Calculated density and mean nearest-neighbour distance of crystals of four elements

Below are 9 crystals of four elements. The density and mean nearest-neighbour distance shown for them are SevenNet-l3i5 results from SevenNet. One column is different. The mean atomic mass comes from the formula, not from the calculations.

```
crystal     structure  density (g/cm³)  mean nearest-neighbour distance (Å)  mean atomic mass (u)
MnIn2Ni4Re     P4/mmm             10.4                               2.6109                    88
GaAuSeS           R3m              8.1                               2.6381                    94
ZrHf2TiO8        Pmm2              7.8                               2.0322                    52
La2HfNiO6      P4/mmm              7.7                               2.1344                    61
Ba2ZrPbO6      P4/mmm              7.0                               2.3100                    67
Ba4SnPbO8        Cmmm              6.7                               2.2650                    72
KLiTa2O6        Fm-3m              6.6                               2.1635                    50
Zr4AlGeC2       P-6m2              5.9                               2.4771                    61
Sr2LaTaO6        Pmm2              5.5                               2.1138                    59
```

Now compare the mean atomic mass with the mean nearest-neighbour distance. Crystals whose mean atomic mass is higher mostly have a larger mean nearest-neighbour distance too. This is a tendency, not a strict rule. Compare Ba4SnPbO8 with Zr4AlGeC2. The mean atomic mass is 72 u for Ba4SnPbO8 and 61 u for Zr4AlGeC2. The mean nearest-neighbour distance is 2.2650 Å for Ba4SnPbO8 and 2.4771 Å for Zr4AlGeC2. So here the trend breaks, since the mean nearest-neighbour distance of Ba4SnPbO8 is smaller. Likewise for Sr2LaTaO6 compared with KLiTa2O6. The higher mean atomic mass belongs to Sr2LaTaO6, with 59 u against 50 u. Its mean nearest-neighbour distance should then follow the tendency. Instead it is smaller, with 2.1138 Å against 2.1635 Å for KLiTa2O6.